This brief covers 8 crystals that contain tin. For each, it gives bulk modulus, mean nearest-neighbour distance and elastic constant C11. The values come from MACE-MPA-0 calculations run in MACE 0.3.16.

```
crystal     structure  bulk modulus (GPa)  mean nearest-neighbour distance (Å)  C11 (GPa)
Si3Sn            R-3m                  71                               2.4516      120.4
MoSn2          P6_422                  95                               2.8805      140.8
SnPb3C4          P3m1                  87                               2.2621      145.2
V4GeSnC4         P3m1                 133                               2.0210      200.2
Cr3Fe3Sn2       P-6m2                 109                               2.4235      209.8
ZrNbSnO6         P3m1                 143                               2.1561      253.5
Ti2SnPbO6       Fm-3m                 183                               2.1426      295.8
HfZnCdSnO6         R3                 171                               2.0726      298.0
```

The mean nearest-neighbour distance spans from 2.0210 Å for V4GeSnC4 to 2.8805 Å for MoSn2. The mean nearest-neighbour distance and the bulk modulus tend to move in opposite directions. Crystals with a larger mean nearest-neighbour distance mostly have a lower bulk modulus. Ti2SnPbO6 and V4GeSnC4 form an exception. Ti2SnPbO6 has a larger mean nearest-neighbour distance (2.1426 Å against 2.0210 Å). Its bulk modulus is higher all the same (183 GPa against 133 GPa).